**Table of electron–phonon coupling constant, basal-plane product of resistivity and mean free path and transverse speed of sound for crystals of space group P3m1**

We calculated electron–phonon coupling constant, basal-plane product of resistivity and mean free path and transverse speed of sound for 15 crystals of space group P3m1. The method was PBEsol. The program was the unnamed code. The results are listed below.

| crystal | electron–phonon coupling λ | basal-plane product of resistivity and mean free path (×10⁻¹⁶ Ω m²) | transverse speed of sound (km/s) |
|---|---|---|---|
| AlCuAgIr | 0.3 | 8.839 | 2.5 |
| Pt2RhIr | 0.5 | 4.425 | 2.4 |
| Al3CuAg | 0.4 | 12.684 | 2.4 |
| TaMoCS | 0.7 | 9.189 | 4.0 |
| HfTiWC3 | 1.4 | 14.105 | 4.3 |
| TiTa3N2 | 0.5 | 11.993 | 3.1 |
| WMoN2 | 1.3 | 10.756 | 2.6 |
| TaVN | 0.4 | 10.483 | 3.5 |
| AgRhRu2 | 0.6 | 4.785 | 2.9 |
| InAu2SnSb | 1.2 | 10.128 | 0.8 |
| Al3CoCu | 0.1 | 12.952 | 4.2 |
| NbAlPC | 0.4 | 20.857 | 3.4 |
| TaMoAsC | 0.4 | 27.622 | 3.5 |
| TaNbGe | 0.6 | 13.228 | 1.9 |
| InNiAuSn | 0.4 | 7.625 | 1.8 |

Knowing the basal-plane product of resistivity and mean free path of a crystal here says little about its electron–phonon coupling constant. The 3 crystals that contain copper have a mean electron–phonon coupling constant of 0.3. The others have a mean of 0.7.

Not every crystal listed here is known to be synthesizable. Some are hypothetical.